### Computed volume per atom and density for crystals of space group Cmce

For 10 crystals of space group Cmce I ran PET-OMat-S calculations in UPET to get the volume per atom and density. The values are in the table. Unlike the other columns, the mean atomic mass is not computed but read off the formula.

```
crystal    volume per atom (Å³)  mean atomic mass (u)  density (g/cm³)
LaSb2                     30.92                   127              6.8
La2Ni3                    19.22                    91              7.8
WBi2O6                    14.08                    78              9.1
Bi                        32.37                   209             10.7
SrVP2                     23.51                    50              3.5
Ga                        20.25                    70              5.7
Hf2Ni3Si4                 13.53                    72              8.8
Ca2RuO4                   12.68                    35              4.6
SnBi                      31.16                   164              8.7
CoSi2                     12.55                    38              5.1
```

- I see a tendency for the mean atomic mass to be higher where the volume per atom is larger.
- SrVP2 and WBi2O6 do not fit the trend: volume per atom 23.51 Å³ against 14.08 Å³, yet mean atomic mass 50 u against 78 u, so the mean atomic mass of SrVP2 is lower.
- The 3 crystals that contain bismuth have a mean volume per atom of 25.87 Å³, the others one of 18.95 Å³.
- Bi has the largest volume per atom in the table (32.37 Å³), and CoSi2 has the smallest volume per atom (12.55 Å³).